Below are the lattice parameter c, lattice parameter b and band gap of 9 crystals of space group P2/c. All values were calculated with PBEsol in CP2K 2026.2.

```
crystal	c (Å)	b (Å)	band gap (eV)
SiGe	3.778	7.1330	0.0
GeSn	4.178	7.9763	0.0
ZnMoO4	4.881	5.7489	2.0
NbGaO4	4.970	5.5963	3.0
LuNbO4	5.232	5.3301	3.3
ScNbO4	5.078	5.6662	3.4
TaAlO4	4.890	5.4638	3.8
LaTaO4	5.453	5.6879	3.9
YTaO4	5.279	5.4100	4.1
```

GeSn had the largest lattice parameter b, 7.9763 Å, and LuNbO4 the smallest, 5.3301 Å. As a tendency, crystals with a larger lattice parameter b showed a smaller band gap. LaTaO4 and LuNbO4 went against this. LaTaO4 had the larger lattice parameter b, 5.6879 Å against 5.3301 Å, but its band gap, 3.9 eV, was larger than the 3.3 eV of LuNbO4.

PBEsol usually gives band gaps below the measured ones.